## Calculated band gap, ionisation energy and electron affinity for films that contain phosphorus

For 6 films that contain phosphorus, the table gives the band gap, ionisation energy and electron affinity as calculated with LDA. The calculations were run in Quantum ESPRESSO. The structures used here come from an earlier relaxation with r2SCAN, not with the method used for these values.

| crystal | crystal structure | film | band gap (eV) | ionisation energy (eV) | electron affinity (eV) |
|---|---|---|---|---|---|
| BP(110) | zinc blende | 14.4 Å | 0.3 | 5.69 | 5.4 |
| AlInAsP(11-20) | P3m1 | 8.2 Å | 1.6 | 5.64 | 4.1 |
| Al3As2P(010) | Imm2 | 11.9 Å | 1.1 | 5.60 | 4.5 |
| Al3AsPN(11-20) | P3m1 | 5.5 Å | 0.6 | 5.42 | 4.8 |
| AlSiP3(001) | Pnma | 12.1 Å | 0.4 | 5.29 | 4.9 |
| AlIn2SbP2(010) | Imm2 | 10.7 Å | 0.4 | 4.81 | 4.4 |

The smallest band gap belongs to BP(110), at 0.3 eV. The largest belongs to AlInAsP(11-20), at 1.6 eV. Looking down the columns, the crystals with the larger electron affinity usually have the smaller band gap. This does not hold for Al3AsPN(11-20) and AlIn2SbP2(010). Although Al3AsPN(11-20) has a larger electron affinity, 4.8 eV against 4.4 eV, its band gap of 0.6 eV is larger than the 0.4 eV of AlIn2SbP2(010). On average, the band gap is 1.1 eV for the 3 crystals that contain arsenic and 0.4 eV for the remaining ones.